# Ionisation energy, electron affinity and band gap for a set of films that contain magnesium

This table holds 9 films that contain magnesium. For each one it gives the ionisation energy, electron affinity and band gap, as calculated with r2SCAN+rVV10 in VASP 6.6.1. The crystal structures were relaxed beforehand with PBE.

```
crystal,crystal structure,film,ionisation energy (eV),electron affinity (eV),band gap (eV)
Sr2MgB2O6(100),C2/m,4.0 Å,4.290,1.204,3.086
MgO(001),rock salt,8.5 Å,5.539,1.433,4.106
MgZrN2(11-20),R-3m,6.4 Å,4.167,2.165,2.002
MgS(001),rock salt,10.4 Å,5.880,2.366,3.514
KMgSb(100),P4/nmm,19.4 Å,3.834,2.402,1.432
Mg2Sn(111),antifluorite,15.7 Å,3.453,3.027,0.426
Mg2BeCd2Te5(11-20),R3m,4.5 Å,6.024,3.149,2.875
MgTi2O5(001),Cmcm,5.1 Å,6.327,3.156,3.172
MgZnTe2(11-20),P3m1,11.2 Å,5.804,3.267,2.538
```

The band gap ranges from 0.426 eV for Mg2Sn(111) to 4.106 eV for MgO(001). The table shows a trend. When the ionisation energy is higher, the band gap is mostly larger too. Compare Mg2BeCd2Te5(11-20) and MgO(001): ionisation energy 6.024 eV and 5.539 eV, band gap 2.875 eV and 4.106 eV. Here the crystal with the higher ionisation energy has the smaller band gap, against the trend. Of the crystals here, 3 contain oxygen. For them the mean band gap is 3.455 eV, against 2.131 eV for the others.